# Table: mean nearest-neighbour distance and band gap of sheets that contain sulfur

The table below lists 6 sheets that contain sulfur with their mean nearest-neighbour distance and band gap. All values were calculated with PBEsol in VASP.

```
crystal,mean nearest-neighbour distance (Å),band gap (eV)
GeSb2Te2S2,2.79,0.2
TaSnS4,2.48,0.0
Ta2W2Te3SeS4,2.51,0.0
NbMo2TeSeS4,2.45,0.0
NbWS4,2.41,0.0
TaCrS4,2.37,0.0
```

Looking at the mean nearest-neighbour distance column, the values range from 2.37 Å for TaCrS4 up to 2.79 Å for GeSb2Te2S2. In most cases, the crystal with the larger mean nearest-neighbour distance also has the larger band gap.